Computed density of states near the Fermi level and defect formation energy for point defects in crystals that contain palladium

The table lists density of states near the Fermi level and defect formation energy for 14 point defects in crystals that contain palladium, calculated with PBEsol in Quantum ESPRESSO.

| crystal | crystal structure | defect | DOS within 0.4 eV of the Fermi level (states/eV per atom) | defect formation energy (eV) |
|---|---|---|---|---|
| PdS | NiAs type | O interstitial, +2% biaxial strain in the (0001) plane, cell of 37 atoms | 0.55 | −0.1 |
| PdPtSi | I-4m2 | O interstitial, +3% biaxial strain in the (001) plane, cell of 25 atoms | 0.34 | 0.2 |
| PdPtSiGe | Pmn2_1 | Pt-on-Ge antisite, cell of 32 atoms | 0.26 | 0.5 |
| InPd2Sb | P4/mmm | Sb vacancy, cell of 31 atoms | 0.40 | 0.7 |
| PdTe2 | CdI2 type | H interstitial, cell of 28 atoms | 0.44 | 0.8 |
| NbPd3 | I4/mmm | Nb-on-Pd antisite (site 2 of 2), cell of 36 atoms | 0.63 | 0.9 |
| Li2CdPd | Heusler | Li vacancy, cell of 31 atoms | 0.32 | 1.0 |
| SrPd2 | cubic Laves | N interstitial, cell of 25 atoms | 0.44 | 1.3 |
| BaPd2As2 | P4/mmm | As vacancy, cell of 29 atoms | 0.46 | 1.7 |
| CaPd2P2 | I4/mmm | P vacancy, cell of 24 atoms | 0.41 | 2.0 |
| Au3Pd | I4/mmm | O interstitial, cell of 33 atoms | 0.36 | 2.2 |
| Pd5PtSi3 | Amm2 | Si-on-Pd antisite (site 2 of 3), cell of 27 atoms | 0.24 | 2.5 |
| NiPdGe | P4/nmm | Ge vacancy, cell of 23 atoms | 0.41 | 2.7 |
| NiPdP | P-62m | C interstitial, cell of 28 atoms | 0.53 | 4.2 |

The highest density of states near the Fermi level in the table belongs to the Nb-on-Pd antisite in NbPd3 (0.63 states/eV per atom), the lowest to the Si-on-Pd antisite in Pd5PtSi3 (0.24 states/eV per atom). The table gives no clear connection between density of states near the Fermi level and defect formation energy. Averaged over the 3 crystals that contain silicon, density of states near the Fermi level is 0.28 states/eV per atom. Over the remaining crystals it is 0.45 states/eV per atom. The defect energies are for neutral defects, with atoms exchanged with the pure elements.